### Crystals that contain carbon, calculated electron–phonon coupling constant and product of resistivity and mean free path

Listed are 14 crystals that contain carbon with their electron–phonon coupling constant and product of resistivity and mean free path, all computed at the r2SCAN level in the unnamed code.

```json
[
  {"crystal": "TiNbC2", "structure": "R-3m", "electron–phonon coupling λ": 0.6, "resistivity × mean free path (×10⁻¹⁶ Ω m²)": 9.781},
  {"crystal": "Nb2C", "structure": "Pnnm", "electron–phonon coupling λ": 0.3, "resistivity × mean free path (×10⁻¹⁶ Ω m²)": 15.975},
  {"crystal": "Hf2TiC3", "structure": "I4/mmm", "electron–phonon coupling λ": 0.2, "resistivity × mean free path (×10⁻¹⁶ Ω m²)": 28.991},
  {"crystal": "WMoC2", "structure": "Pmm2", "electron–phonon coupling λ": 0.2, "resistivity × mean free path (×10⁻¹⁶ Ω m²)": 21.240},
  {"crystal": "ZrNbC2", "structure": "P4/mmm", "electron–phonon coupling λ": 0.8, "resistivity × mean free path (×10⁻¹⁶ Ω m²)": 10.352},
  {"crystal": "Zr2C", "structure": "R-3m", "electron–phonon coupling λ": 0.4, "resistivity × mean free path (×10⁻¹⁶ Ω m²)": 14.949},
  {"crystal": "Ti2CN", "structure": "P-6m2", "electron–phonon coupling λ": 0.5, "resistivity × mean free path (×10⁻¹⁶ Ω m²)": 13.288},
  {"crystal": "ZrHfAsC", "structure": "P3m1", "electron–phonon coupling λ": 1.2, "resistivity × mean free path (×10⁻¹⁶ Ω m²)": 15.126},
  {"crystal": "TiVC2", "structure": "R-3m", "electron–phonon coupling λ": 0.6, "resistivity × mean free path (×10⁻¹⁶ Ω m²)": 10.284},
  {"crystal": "Mo2C", "structure": "Pnnm", "electron–phonon coupling λ": 0.7, "resistivity × mean free path (×10⁻¹⁶ Ω m²)": 7.654},
  {"crystal": "V2GaC", "structure": "R3m", "electron–phonon coupling λ": 0.3, "resistivity × mean free path (×10⁻¹⁶ Ω m²)": 12.251},
  {"crystal": "Ta2GaC", "structure": "R3m", "electron–phonon coupling λ": 0.4, "resistivity × mean free path (×10⁻¹⁶ Ω m²)": 13.089},
  {"crystal": "TiTaC2", "structure": "P4/mmm", "electron–phonon coupling λ": 0.5, "resistivity × mean free path (×10⁻¹⁶ Ω m²)": 9.401},
  {"crystal": "Ta2WCN2", "structure": "Pm", "electron–phonon coupling λ": 0.1, "resistivity × mean free path (×10⁻¹⁶ Ω m²)": 31.949}
]
```

Where the product of resistivity and mean free path is larger, the electron–phonon coupling constant is mostly smaller. ZrHfAsC and TiTaC2 run against the tendency. ZrHfAsC has the larger product of resistivity and mean free path, 15.126 ×10⁻¹⁶ Ω m² against 9.401 ×10⁻¹⁶ Ω m², yet the larger electron–phonon coupling constant, 1.2 against 0.5.

Mean electron–phonon coupling constant: 0.8 for the 3 crystals that contain zirconium, 0.4 for the rest. The electron–phonon coupling constant ranges from 0.1 for Ta2WCN2 to 1.2 for ZrHfAsC. With almost equal product of resistivity and mean free path, 14.949 ×10⁻¹⁶ Ω m² for Zr2C and 15.126 ×10⁻¹⁶ Ω m² for ZrHfAsC, the two differ clearly in electron–phonon coupling constant: 0.4 against 1.2.